Listed here are 14 crystals of three elements together with their maximum zone-centre phonon frequency without LO shift, volume per atom and shear modulus, which were obtained from SevenNet-l3i5+D3(BJ) calculations in SevenNet.

\begin{tabular}{lrrrr}
\hline
crystal & structure & max. phonon at Γ, no LO shift (cm⁻¹) & volume per atom (Å³) & shear modulus (GPa) \\
\hline
GeC3O8 & C2 & 1174.37 & 9.2 & 66.81 \\
Sc5InN6 & P2/m & 659.09 & 11.5 & 126.55 \\
Si3CO8 & C2 & 1142.07 & 11.7 & 47.83 \\
YSc4N5 & C2/m & 621.23 & 11.9 & 135.60 \\
TaSbO5 & P2/m & 941.52 & 13.9 & 64.77 \\
Ge2SeS3 & P3m1 & 342.09 & 19.9 & 18.81 \\
TiSiS4 & P-4m2 & 565.37 & 21.9 & 14.90 \\
Ga6SeS5 & Cm & 325.44 & 22.1 & 14.19 \\
Zr2SeS3 & P3m1 & 362.99 & 22.8 & 21.35 \\
SiSnS4 & P-4m2 & 537.55 & 23.1 & 12.34 \\
Al2Cd2Se5 & P-3m1 & 451.66 & 24.3 & 17.18 \\
Zn2PI & R3m & 344.10 & 24.7 & 14.85 \\
LiBiCl4 & C2/m & 275.31 & 25.5 & 7.90 \\
ZrPbBr6 & P312 & 213.43 & 34.4 & 3.68 \\
\hline
\end{tabular}

At the upper end of the range of maximum zone-centre phonon frequency without LO shift lies GeC3O8 with 1174.37 cm⁻¹, and at the lower end ZrPbBr6 with 213.43 cm⁻¹. There is a general tendency for the maximum zone-centre phonon frequency without LO shift to be lower where the volume per atom is larger. One deviation concerns SiSnS4 and Ge2SeS3, where the volume per atom is larger for SiSnS4 (23.1 Å³, compared with 19.9 Å³ for Ge2SeS3) but the maximum zone-centre phonon frequency without LO shift of SiSnS4 (537.55 cm⁻¹) is higher than that of Ge2SeS3 (342.09 cm⁻¹). Al2Cd2Se5 and Ga6SeS5 provide a further exception: with 24.3 Å³, the volume per atom of Al2Cd2Se5 is larger than the 22.1 Å³ of Ga6SeS5, while the maximum zone-centre phonon frequency without LO shift of Al2Cd2Se5, at 451.66 cm⁻¹, is higher than that of Ga6SeS5 (325.44 cm⁻¹).